Band gap and electron affinity of films that contain selenium

This table holds the band gap and electron affinity of 8 films that contain selenium. The numbers come from PBE+D3 calculations run in CP2K 2026.2. Before these calculations, the structures were relaxed with a different method, PBEsol.

```
crystal,crystal structure,film,band gap (eV),electron affinity (eV)
InCuSe2(110),I-42d,8.2 Å,0.7,4.264
Zn2Cd2TeSe3(010),Cm,4.2 Å,2.5,3.358
Hg6Te5Se(010),Cm,13.7 Å,0.3,4.486
Li2Ga2Se3S(010),Cm,5.9 Å,1.5,4.256
CdHgTeSe(11-20),R3m,6.7 Å,1.1,3.991
Zn2SeS(11-20),P3m1,7.8 Å,2.5,3.499
Mg2Zn2TeSe3(11-20),–,"8 Å, Te at the surface",2.2,3.599
Hg2SeS(11-20),P3m1,6.4 Å,1.3,4.370
```

Split the table into two groups. The 3 crystals that contain zinc have a mean band gap of 2.4 eV. The rest have a mean of 1.0 eV. As a rule, a larger band gap comes with a smaller electron affinity. There may be exceptions. Take Li2Ga2Se3S(010) and CdHgTeSe(11-20). The band gap of Li2Ga2Se3S(010) is larger (1.5 eV vs. 1.1 eV), but its electron affinity is larger (4.256 eV vs. 3.991 eV). This goes against the trend.